Calculations with PBEsol in VASP supply the Fermi velocity, lattice parameter a and formation energy of 7 crystals of space group R3m that contain oxygen, which the following table sets side by side. One column, the mean atomic mass, stands apart: the formula determines it, not the calculations.

| crystal | mean Fermi velocity (×10⁵ m/s) | a (Å) | mean atomic mass (u) | formation energy (eV/atom) |
|---|---|---|---|---|
| ZnPtSeO | 5.655 | 3.0886 | 88.86 | -0.45 |
| ZrHfNO | 7.051 | 3.1919 | 74.93 | -2.25 |
| GaCuSeO | 3.047 | 3.5376 | 57.06 | -0.62 |
| CaGeCO | 1.679 | 3.5551 | 35.18 | 0.03 |
| SrGeCO | 1.722 | 3.6469 | 47.06 | 0.17 |
| BaGeCO | 1.543 | 3.6804 | 59.49 | 0.30 |
| YAuSeO | 2.597 | 3.9942 | 95.21 | -1.51 |

- Between BaGeCO, at 1.543 ×10⁵ m/s, and ZrHfNO, at 7.051 ×10⁵ m/s, lie the Fermi velocities of all the other crystals.
- Sort the crystals by Fermi velocity, and their formation energies mostly run the other way.
- With a Fermi velocity of 5.655 ×10⁵ m/s, ZnPtSeO outranks YAuSeO at 2.597 ×10⁵ m/s. Its formation energy, however, comes out higher: -0.45 eV/atom for ZnPtSeO against -1.51 eV/atom for YAuSeO.